Calculated values: heat capacity at 300 K, mean nearest-neighbour distance and entropy at 298 K of crystals of three elements

Below, 14 crystals of three elements with their heat capacity at 300 K, mean nearest-neighbour distance and entropy at 298 K, each value calculated at the PET-OMAD-S level in UPET.

| crystal | structure | isobaric heat capacity at 300 K (J/(K·mol of atoms)) | mean nearest-neighbour distance (Å) | entropy at 298 K (J/(K·mol of atoms)) |
|---|---|---|---|---|
| Ca3PbS4 | Pm-3m | 24 | 2.8586 | 33 |
| AlGa3Sb4 | P-4m2 | 24 | 2.6490 | 38 |
| Na4ICl3 | Pm-3m | 26 | 2.9353 | 42 |
| LiZnP | half-Heusler | 22 | 2.4556 | 25 |
| TlBiSe2 | R-3m | 25 | 3.0078 | 52 |
| LaOF | R-3m | 22 | 2.4633 | 25 |
| ZrPtSi | Pnma | 23 | 2.5633 | 30 |
| Al4NiOs3 | Im-3m | 22 | 2.5700 | 26 |
| Y4P3S | Pm-3m | 23 | 2.7841 | 28 |
| AlBAs2 | R3m | 21 | 2.1786 | 23 |
| InTlTe2 | I4/mcm | 26 | 3.0081 | 54 |
| HfSiO | P4/nmm | 22 | 2.2089 | 24 |
| CsRb3F4 | Pm-3m | 25 | 2.8563 | 43 |
| MgZnO2 | Cm | 19 | 1.9689 | 19 |

- The largest mean nearest-neighbour distance in the table belongs to InTlTe2 (3.0081 Å), the smallest to MgZnO2 (1.9689 Å).
- In most cases, the crystal with the larger mean nearest-neighbour distance also has the higher entropy at 298 K.
- Ca3PbS4 goes against this: its mean nearest-neighbour distance is larger than that of AlGa3Sb4 (2.8586 Å against 2.6490 Å), yet its entropy at 298 K is lower (33 J/(K·mol of atoms) against 38 J/(K·mol of atoms)).